For 9 crystals that contain hafnium, the minimum optical phonon frequency and volume per atom given below were obtained from PBE calculations carried out in VASP. The mean atomic mass is included for reference. It is derived from the formula rather than from the calculations.

| crystal | structure | mean atomic mass (u) | min. optical phonon at Γ (cm⁻¹) | volume per atom (Å³) |
|---|---|---|---|---|
| Li8HfO6 | R-3 | 22 | 190 | 9.0 |
| HfSi3C4 | P3m1 | 39 | 56 | 11.8 |
| ZrHfTi2S8 | Cmm2 | 52 | 46 | 21.5 |
| HfTi2N3 | P-3m1 | 53 | 139 | 10.3 |
| HfSnO4 | P-42_1m | 60 | 99 | 12.7 |
| HfSiSe4 | Cmmm | 87 | -86 | 23.8 |
| Zr3Hf | Cu3Au type | 113 | 99 | 23.0 |
| MgHfTlAg | F-43m | 129 | 87 | 20.9 |
| ZrHf2Nb | Pmm2 | 135 | 35 | 21.5 |

The minimum optical phonon frequency ranges from -86 cm⁻¹ for HfSiSe4 to 190 cm⁻¹ for Li8HfO6. A larger volume per atom is, for most entries, accompanied by a lower minimum optical phonon frequency. The trend does not hold for Zr3Hf and HfSi3C4. Although the volume per atom of Zr3Hf, 23.0 Å³, is larger than that of HfSi3C4, 11.8 Å³, the minimum optical phonon frequency of Zr3Hf (99 cm⁻¹) is higher than that of HfSi3C4 (56 cm⁻¹). It is usual for PBE to overestimate volumes slightly, which makes the densities slightly too low. Imaginary phonon frequencies are listed in the table as negative values. Any such value shows that the structure, in this form, is not stable.